# Substitution energy and distance to the site's neighbours for a set of boron-doped crystals

Shown below are 9 boron-doped crystals with their substitution energy and distance to the site's neighbours. All values were calculated with PET-OMAD-S using UPET 0.3.1.

| crystal | crystal structure | defect | substitution energy (eV) | mean distance to neighbours (Å) |
|---|---|---|---|---|
| MgNi3C | Pm-3m | B-doped, cell of 40 atoms | -0.436 | 1.925 |
| Si7C | C2/m | B-doped, cell of 32 atoms | -0.797 | 2.074 |
| W2C | P-31m | B-doped, cell of 27 atoms | -0.151 | 2.140 |
| Si3GeC2 | Pmm2 | B-doped, cell of 24 atoms | 0.123 | 1.718 |
| SiGe3 | Pmn2_1 | B-doped, cell of 32 atoms | 0.568 | 2.113 |
| SiGe | Cm | B-doped, cell of 24 atoms | 0.542 | 2.106 |
| Si3GeC4 | P3m1 | B-doped, cell of 32 atoms | 1.833 | 1.931 |
| MoSiC2 | P3m1 | B-doped, cell of 32 atoms | 1.926 | 1.742 |
| Si6GeC5 | Cm | B-doped, cell of 24 atoms | 0.389 | 1.973 |

Of the crystals in the table, B-doped MoSiC2 has the highest substitution energy at 1.926 eV, and B-doped Si7C has the lowest, at -0.797 eV. The substitution energy does not follow the distance to the site's neighbours in any clear way for these crystals. For B-doped MgNi3C the distance to the site's neighbours is 1.925 Å and for B-doped Si3GeC4 it is 1.931 Å, almost the same. Their substitution energy, at -0.436 eV and 1.833 eV, is clearly different. These are neutral defects, and the stated energies correspond to exchanging atoms with the pure elements.